### Calculated work function, surface energy and mean nearest-neighbour distance: films that contain silicon

This table covers 18 films that contain silicon. For each crystal it gives work function, surface energy and mean nearest-neighbour distance, as calculated with PBEsol in GPAW.

| crystal | crystal structure | film | work function (eV) | surface energy (J/m²) | mean nearest-neighbour distance (Å) |
|---|---|---|---|---|---|
| TaSi2(0001) | P6_222 | 6.6 Å | 4.3 | 2.6 | 2.591 |
| Si3GeC2(100) | I-4m2 | 4.9 Å | 5.0 | 1.5 | 1.954 |
| MoSiC2(11-20) | R3m | 7.7 Å | 4.7 | 2.1 | 1.885 |
| TiIrSi2(010) | Pmc2_1 | 4.6 Å | 4.8 | 1.7 | 2.423 |
| SrScSi4(100) | I-4m2 | 6.3 Å | 3.6 | 0.8 | 2.525 |
| NiSi(100) | Pmmn | 8.9 Å | 4.8 | 1.8 | 2.304 |
| Si2Ge3C(100) | Imm2 | 5.4 Å | 4.9 | 0.9 | 2.139 |
| Si3Sn2C(010) | Imm2 | 11.8 Å | 4.4 | 1.1 | 2.228 |
| Si3Ge3PbC(010) | Cm | 3.8 Å | 4.9 | 0.9 | 2.194 |
| SiGeSn2(010) | Cm | 11.0 Å | 4.1 | 0.6 | 2.628 |
| WMoSi4(001) | I4_1/amd | 15.6 Å | 4.5 | 2.7 | 2.561 |
| Si2GeC(010) | Cm | 5.1 Å | 5.1 | 1.3 | 1.997 |
| Si2GeSnC2(100) | Imm2 | 9.3 Å | 4.4 | 1.7 | 2.012 |
| TiNbSi4(010) | Amm2 | 3.5 Å | 4.7 | 2.3 | 2.466 |
| CoWSi(100) | Pnma | 6.0 Å | 4.6 | 3.4 | 2.328 |
| NbSi2B(11-20) | R3m | 4.7 Å | 4.4 | 1.7 | 2.184 |
| LiZrSiAs(100) | P4/nmm | 3.6 Å | 4.4 | 1.5 | 2.501 |
| Ni2SiGe(010) | Pmc2_1 | 16.9 Å | 4.5 | 2.2 | 2.286 |

- The surface energy ranges from 0.6 J/m² for SiGeSn2(010) to 3.4 J/m² for CoWSi(100).
- The mean nearest-neighbour distance does not follow the surface energy in any clear way here.
- In the table, 3 crystals contain tin. Their mean surface energy is 1.1 J/m², against 1.8 J/m² for the rest.